Computed volume per atom, density and shortest interatomic distance across crystals of space group P4/nmm

For this screening we calculated the volume per atom, density and shortest interatomic distance of 7 crystals of space group P4/nmm using PBE+D3(BJ) as implemented in the unnamed code, and the results are collected in the table.

| crystal | volume per atom (Å³) | density (g/cm³) | shortest distance (Å) |
|---|---|---|---|
| Re2B | 12.2 | 17.36 | 2.151 |
| Ta2C | 13.2 | 15.71 | 2.311 |
| Hf2C | 14.7 | 13.89 | 2.448 |
| Zr2C | 15.0 | 7.20 | 2.478 |
| SnO | 17.5 | 6.39 | 2.241 |
| PbO | 20.3 | 9.12 | 2.341 |
| InBi | 29.4 | 9.13 | 3.147 |

The density and the volume per atom pull in opposite directions. A higher density usually means a smaller volume per atom. Not every crystal fits, though. InBi has a density of 9.13 g/cm³ against 7.20 g/cm³ for Zr2C, but its volume per atom, at 29.4 Å³, is larger than the 15.0 Å³ of Zr2C. Why is InBi denser than Zr2C when its volume per atom is larger? Its atoms are heavier on average (161.90 u against 64.82 u), and that outweighs the extra volume. The density spans from 6.39 g/cm³ for SnO up to 17.36 g/cm³ for Re2B. The density hardly separates PbO from InBi (9.12 g/cm³ against 9.13 g/cm³), while the volume per atom does, at 20.3 Å³ and 29.4 Å³.